Crystals of space group I4/mmm and their calculated minimum optical phonon frequency, mean nearest-neighbour distance and maximum zone-centre phonon frequency without LO shift

The minimum optical phonon frequency, mean nearest-neighbour distance and maximum zone-centre phonon frequency without LO shift of the 9 crystals of space group I4/mmm in the following table are calculated values, obtained with PET-OMat-S as implemented in UPET 0.3.1. The mean atomic mass listed in the table is not a result of the calculations but follows directly from the chemical formula.

```
crystal    min. optical phonon at Γ (cm⁻¹)  mean nearest-neighbour distance (Å)  max. phonon at Γ, no LO shift (cm⁻¹)  mean atomic mass (u)
TaMo2                                  163                                 2.76                                 265.0                 124.3
NiMo2                                  125                                 2.66                                 199.0                  83.5
LaAl4                                  102                                 2.76                                 363.3                  49.4
YAl8Ni4                                 95                                 2.58                                 396.4                  41.5
Al3Sn                                   79                                 3.03                                 222.3                  49.9
YBiSbBrO4                               58                                 2.35                                 545.2                  70.4
Ba2HfTe4                               -29                                 3.00                                 172.2                 137.7
Sn3SeS2                                -62                                 2.91                                 161.4                  83.2
Zr2Ta3N5                              -153                                 2.22                                 566.5                  79.5
```

Of all the crystals in the table, Al3Sn shows the largest mean nearest-neighbour distance (3.03 Å) and Zr2Ta3N5 the smallest (2.22 Å). There is a general tendency for the maximum zone-centre phonon frequency without LO shift to be lower in crystals whose mean nearest-neighbour distance is larger. Al3Sn and Sn3SeS2 go against this: Al3Sn has the larger mean nearest-neighbour distance of the two (3.03 Å against 2.91 Å), yet its maximum zone-centre phonon frequency without LO shift is higher (222.3 cm⁻¹ against 161.4 cm⁻¹). As is customary, imaginary phonon frequencies appear in the table as negative numbers, and each of them signals that the structure cannot be stable as it stands.